The table lists the Poisson's ratio and Young's modulus of 18 crystals that contain molybdenum, calculated with PET-MAD-S 1.6 in UPET.

| crystal | structure | Poisson's ratio | Young's modulus (GPa) |
|---|---|---|---|
| WMoB4 | P-6m2 | 0.20 | 467 |
| WMoB4 | P-3m1 | 0.20 | 466 |
| NbMoCN | Pmm2 | 0.23 | 431 |
| NbMoN2 | Imm2 | 0.24 | 364 |
| Hf2Mo2CN3 | R-3m | 0.26 | 354 |
| Re2MoO9 | P-3m1 | 0.28 | 304 |
| AlIrMo6 | Pm-3 | 0.25 | 293 |
| ZrTiMoSi6 | P2 | 0.19 | 290 |
| AlWMo2 | Imm2 | 0.28 | 273 |
| WMo6 | Fmmm | 0.26 | 263 |
| W3Mo5 | P2/m | 0.29 | 262 |
| TaW2Mo3 | P4/mmm | 0.29 | 257 |
| Ti2Mo2CN | Imm2 | 0.31 | 239 |
| WMoS3O | Amm2 | 0.31 | 205 |
| Hf2WMoSi4 | Pmm2 | 0.30 | 197 |
| VMoC2 | R3m | 0.40 | 132 |
| NaMoS3 | cubic perovskite | 0.40 | 57 |
| Li2MoGeSe6 | R-3 | 0.32 | 53 |

- Where the Poisson's ratio is higher, the Young's modulus is mostly lower.
- NbMoN2 and ZrTiMoSi6 go against this tendency. The Poisson's ratio of NbMoN2 is higher (0.24 against 0.19), yet its Young's modulus is higher: 364 GPa against 290 GPa.
- Re2MoO9 and WMo6 also break the tendency: Re2MoO9 has the higher Poisson's ratio (0.28 against 0.26), yet its Young's modulus is higher (304 GPa against 263 GPa).
- At 467 GPa, the Young's modulus of WMoB4 (P-6m2) is the highest in the table. The lowest is that of Li2MoGeSe6, at 53 GPa.

The calculations do not settle which of these crystals can actually be made. Some of them exist only on paper.